# Calculated effective hole mass and density of crystals that contain yttrium

The table that follows gathers 12 crystals that contain yttrium together with their effective hole mass and density. The values are not measured but calculated, with PBEsol as implemented in VASP 6.6.1.

```
crystal    structure  hole mass (mₑ)  density (g/cm³)
KYMgH6          P3m1            0.36            2.818
Y2H2C          I-4m2            0.41            3.031
YAl3P2N2          Cm            0.50            3.319
YPO4          P6_222            3.13            3.617
Li4YVO6           C2            1.66            3.874
CaY2Se4       spinel            0.66            4.242
Li4YNbN4        P2/m            0.49            4.365
CsYCdSe3        Cmcm            0.44            5.165
YSc4InN6        C2/m            0.46            5.410
Ba2YInSe5     Cmc2_1            0.44            5.580
Y2AlGa3N6       P3m1            0.65            6.351
LuYAl2O6        Imm2            1.02            6.870
```

Of the crystals in the table, LuYAl2O6 has the highest density, 6.870 g/cm³, and KYMgH6 the lowest, 2.818 g/cm³. I have looked for a pattern linking effective hole mass and density in these data and found none that is clear. Averaged over the 3 crystals that contain aluminium, the density is 5.513 g/cm³. For the remaining crystals the mean is 4.234 g/cm³.